The following table contains calculated minimum direct gap and ionisation energy for 9 films with (11-20) faces. The calculations were done with PBEsol in VASP 6.6.1.

```
crystal	crystal structure	film	minimum direct gap (eV)	ionisation energy (eV)
BaCaF4(11-20)	R-3m	6.2 Å	5.373	6.249
Cs2NaBr3(11-20)	P-3m1	9.5 Å	3.862	5.532
MgAlGaO4(11-20)	R3m	7.9 Å	2.482	5.797
ZnCdSe2(11-20)	P3m1	8.3 Å	1.760	5.839
AlIn2Sb3(11-20)	P3m1	4.5 Å	1.318	4.935
Al4GaSbAs4(11-20)	R3m	8.2 Å	1.177	5.121
Ga4CdSb4S(11-20)	R3m	8.6 Å	1.077	4.779
Ga2SbAs(11-20)	–	8 Å, As at the surface	0.922	4.736
CdHgTeS(11-20)	R3m	8.7 Å	0.917	5.375
```

In general, the minimum direct gap is larger where the ionisation energy is higher, though not in every case. This does not hold for ZnCdSe2(11-20) and Cs2NaBr3(11-20). Although the ionisation energy of ZnCdSe2(11-20) is higher (5.839 eV compared with 5.532 eV), its minimum direct gap of 1.760 eV is smaller than the 3.862 eV of Cs2NaBr3(11-20). In this set, the ionisation energy is highest for BaCaF4(11-20) and lowest for Ga2SbAs(11-20). Separating the 4 crystals that contain antimony from the rest gives mean ionisation energies of 4.893 eV and 5.758 eV, respectively.